Below are the calculated mean nearest-neighbour distance, density, elastic constant C33 and shear modulus of 17 crystals of space group P-6m2. The calculations used EAM as implemented in LAMMPS.

```
crystal,mean nearest-neighbour distance (Å),density (g/cm³),C33 (GPa),shear modulus (GPa)
Al7Ag,2.83,3.632,134,26
NiAg3,2.74,9.983,169,35
FePd9,2.70,11.581,278,50
AlCo2Ag,2.69,7.471,200,46
CoNiPd2,2.65,10.370,243,50
Fe2Pd,2.60,9.348,213,43
FeCo2Pd,2.53,9.453,261,50
Co6NiAg,2.53,9.015,297,55
Ni3Pd,2.52,9.659,228,55
CoNi2Pd,2.52,9.662,245,54
Co2NiPd,2.51,9.642,294,61
Co5Cu3,2.51,8.808,277,58
Ni5Pd,2.51,9.410,232,61
Co5Pd,2.51,9.345,304,58
Co3Cu,2.50,8.837,308,64
TiCo4W,2.50,10.002,297,66
Al3Cu5,2.46,5.695,153,13
```

In elastic constant C33, the table spans from Al7Ag, at 134 GPa, up to Co3Cu, at 308 GPa. On the whole, shear modulus and elastic constant C33 rise together in this table: where the shear modulus is higher, the elastic constant C33 is mostly higher too. The tendency does not hold for Ni5Pd and FePd9. Although the shear modulus of Ni5Pd is higher (61 GPa compared with 50 GPa), its elastic constant C33 of 232 GPa is lower than the 278 GPa of FePd9. Likewise, Ni3Pd has the higher shear modulus when set against FeCo2Pd, at 55 GPa versus 50 GPa, while its elastic constant C33, at 228 GPa, is lower than the 261 GPa of FeCo2Pd. Of the crystals in the table, 3 contain aluminium. Their mean elastic constant C33 is 162 GPa, against 260 GPa for the others.